Band gap, density, mean nearest-neighbour distance and maximum zone-centre phonon frequency without LO shift for a set of crystals that contain phosphorus

Below are 14 crystals that contain phosphorus with their band gap, density, mean nearest-neighbour distance and maximum zone-centre phonon frequency without LO shift. Each value was calculated in ABINIT with PBE. Expect the PBE band gaps to be smaller than measured values in most cases.

```
crystal    structure  band gap (eV)  density (g/cm³)  mean nearest-neighbour distance (Å)  max. phonon at Γ, no LO shift (cm⁻¹)
In2SbP         P-4m2          0.000            5.072                                 2.69                                 263.2
GaInSbP         Pmm2          0.000            4.980                                 2.56                                 287.6
GaInSbP         P3m1          0.000            4.973                                 2.52                                 312.8
In2AsP          P3m1          0.000            4.961                                 2.61                                 288.5
Ga2AsP          P3m1          0.689            4.568                                 2.42                                 337.1
Ga3P2N          P3m1          0.000            4.431                                 2.18                                 552.8
AlGaPN           R3m          0.000            3.687                                 2.05                                 653.7
AlInP2         P-4m2          1.551            3.603                                 2.44                                 400.8
ScPO4       I4_1/amd          4.575            3.598                                 1.66                                1028.8
GaAlP2           R3m          1.613            3.152                                 2.38                                 428.3
InPS4            I-4          2.314            2.895                                 2.14                                 524.7
Al2PN          P-4m2          0.000            2.726                                 2.07                                 514.5
Al2PN           P3m1          0.000            2.691                                 2.04                                 634.5
AlP      zinc blende          1.625            2.303                                 2.39                                 428.2
```

In most cases, the maximum zone-centre phonon frequency without LO shift is lower where the mean nearest-neighbour distance is larger. This is a tendency, not a rule. The trend does not hold for Ga3P2N and Al2PN (P-4m2). Mean nearest-neighbour distance: 2.18 Å for Ga3P2N, 2.07 Å for Al2PN (P-4m2). Maximum zone-centre phonon frequency without LO shift: 552.8 cm⁻¹ for Ga3P2N, 514.5 cm⁻¹ for Al2PN (P-4m2). So Ga3P2N has the larger mean nearest-neighbour distance, but its maximum zone-centre phonon frequency without LO shift is higher.

ScPO4 has the highest maximum zone-centre phonon frequency without LO shift in the table, 1028.8 cm⁻¹. In2SbP has the lowest maximum zone-centre phonon frequency without LO shift, 263.2 cm⁻¹. 3 crystals in the table contain antimony. Their mean maximum zone-centre phonon frequency without LO shift is 287.9 cm⁻¹, against 526.5 cm⁻¹ for the rest.